**Distance to the site's neighbours and change in volume per atom of point defects in crystals that contain strontium**

Values of distance to the site's neighbours and change in volume per atom for 10 point defects in crystals that contain strontium. They were calculated in SevenNet with SevenNet-l3i5+D3(BJ).

```
crystal     crystal structure                      defect  mean distance to neighbours (Å)  change in volume (%)
BaSr3F8                  C2/m                    11.1% Sc                            2.305                  -3.7
SrTiO3                 I4/mcm  Bi-doped, cell of 40 atoms                            2.160                   3.7
Sr2HfTiO6                I4/m  Ni-doped, cell of 40 atoms                            1.921                  -1.2
SrHfO3                 I4/mcm   V-doped, cell of 40 atoms                            1.992                  -1.6
NaSrIn3P4               P-43m  Hg-doped, cell of 36 atoms                            2.574                   0.4
SrRu2O6                 P-31m  Cl-doped, cell of 27 atoms                            2.404                   3.1
Sr2LiCoN2            P4_2/mnm  Na-doped, cell of 24 atoms                            2.196                   1.7
SrSi2                  P4_132                    6.25% Ge                            2.468                   0.8
Ba2SrHf3O9               Cmmm   N-doped, cell of 30 atoms                            2.093                   0.7
Sr3P2O8                  R-3m                     3.12% F                            1.675                   0.6
```

No clear trend connects distance to the site's neighbours with change in volume per atom for these crystals. Hg-doped NaSrIn3P4 has the largest distance to the site's neighbours in the table, 2.574 Å. Sr3P2O8 with 3.12% F has the smallest distance to the site's neighbours, 1.675 Å. Crystals that contain oxygen number 6. On average their distance to the site's neighbours is 2.041 Å. For the remaining crystals it is 2.386 Å.